## Calculated formation energy and maximum atomic spin moment of crystals of two elements

What follows is a table of formation energy and maximum atomic spin moment for 12 crystals of two elements, computed with VASP at the LDA level.

\begin{tabular}{lrr}
\hline
crystal & formation energy (eV/atom) & max. spin moment of an atom (μB) \\
\hline
Cr2F5 (C2/c) & -2.49 & 3.6 \\
TbAs (rock salt) & -1.50 & 5.8 \\
ErAs (rock salt) & -1.35 & 2.6 \\
VPt3 (I4/mmm) & -0.47 & 0.0 \\
InNi3 (Pmmm) & -0.03 & 0.0 \\
FeNi (R-3m) & 0.02 & 1.9 \\
MnFe3 (P4/mmm) & 0.05 & 2.1 \\
CoRu3 (Pmm2) & 0.05 & 0.0 \\
Co3Pd (Pmm2) & 0.09 & 1.7 \\
CrSb2 (Pnnm) & 0.16 & 1.9 \\
CoPd (CsCl type) & 0.24 & 1.8 \\
BaGd (CsCl type) & 0.28 & 6.8 \\
\hline
\end{tabular}

There is no evident connection between the maximum atomic spin moment and the formation energy of the crystals listed here.